### Bulk modulus and elastic constant C33 for a set of crystals of space group R-3m

Below are the bulk modulus and elastic constant C33 of 9 crystals of space group R-3m. They come from SevenNet-0 calculations in SevenNet 0.13.0. Unlike the other columns, the mean atomic mass needs no calculation. The formula gives it.

```
crystal     mean atomic mass (u)  bulk modulus (GPa)  C33 (GPa)
TaNb4N5                       62               230.4     247.58
Ba4TlCdSn2                   138                19.6      33.01
Al4Ni2RhRu                    54               180.3     269.25
CuBiTe2                      132                56.3      94.70
HfNbB2                        73               234.2     286.71
Sc4Al2CuIr                    61                92.0     132.77
CaSnS2                        56                51.8      74.89
NaN3                          16                27.4     102.13
Hf6TaC7                       95               261.1     412.62
```

Crystals with a higher bulk modulus tend to have a higher elastic constant C33. Compare TaNb4N5 with Al4Ni2RhRu. The bulk modulus of TaNb4N5 is higher, at 230.4 GPa against 180.3 GPa. But its elastic constant C33 is lower, at 247.58 GPa against 269.25 GPa. The highest elastic constant C33 in the table belongs to Hf6TaC7 (412.62 GPa). The lowest elastic constant C33 belongs to Ba4TlCdSn2 (33.01 GPa).